**Calculated layer spacing and energy above the bulk for sheets that contain selenium**

This table covers 8 sheets that contain selenium. It shows layer spacing and energy above the bulk. Each value is an rVV10 result from VASP 6.6.1.

```
crystal,form,layer spacing (Å),energy above the bulk (J/m²)
SbSe2,4 layers,4.994,0.508
GaInSe2,2 layers,5.032,0.447
PtSe2,3 layers,5.277,0.555
GeSnSe2,3 layers,5.759,0.568
TiSnSe4,2 layers,6.146,0.408
HfSe2,4 layers,6.355,0.368
MoSeS,3 layers,6.412,0.497
MoTeSe,4 layers,6.852,0.549
```

Compare the two ends. GeSnSe2 shows the highest energy above the bulk, 0.568 J/m². HfSe2 shows the lowest energy above the bulk, 0.368 J/m². Compare layer spacing with energy above the bulk. No clear pattern emerges in this table. A similar layer spacing does not mean a similar energy above the bulk. HfSe2 and MoSeS show this: 6.355 Å and 6.412 Å, but 0.368 J/m² and 0.497 J/m².